## Tabulated volume per atom and density of crystals of three elements

Calculations with PBE in the unnamed plane-wave code provided the volume per atom and density of 11 crystals of three elements, which are listed in the table below. The mean atomic mass requires no calculation, since it is determined by the formula alone.

| crystal | structure | volume per atom (Å³) | density (g/cm³) | mean atomic mass (u) |
|---|---|---|---|---|
| Mg3Zn2O5 | Immm | 9.8 | 4.8 | 28.4 |
| AlCrB | Cmcm | 10.3 | 4.8 | 29.9 |
| Ti2InB2 | P-6m2 | 13.1 | 5.9 | 46.4 |
| CoNi3Si8 | P4/mmm | 13.2 | 4.8 | 38.3 |
| Zn3CdF4 | Pm-3m | 15.2 | 5.3 | 48.1 |
| PtWS4 | P4/mmm | 17.0 | 8.2 | 84.5 |
| Cd2CuB2 | P6/mmm | 18.0 | 5.7 | 62.0 |
| MgPtS3 | Immm | 20.4 | 5.1 | 63.1 |
| NbAuOs3 | cubic perovskite | 21.1 | 13.5 | 172.1 |
| La2Zr2O | P6/mmm | 38.0 | 4.2 | 95.3 |
| SrGaI3 | cubic perovskite | 41.0 | 4.4 | 107.6 |

With 41.0 Å³, the volume per atom of SrGaI3 is the largest in the table. That of Mg3Zn2O5, 9.8 Å³, is the smallest. For most pairs of crystals, the one with the larger volume per atom also has the higher mean atomic mass. CoNi3Si8 and Ti2InB2 run against this tendency. CoNi3Si8 has the larger volume per atom of the two (13.2 Å³ and 13.1 Å³), while its mean atomic mass is lower (38.3 u and 46.4 u).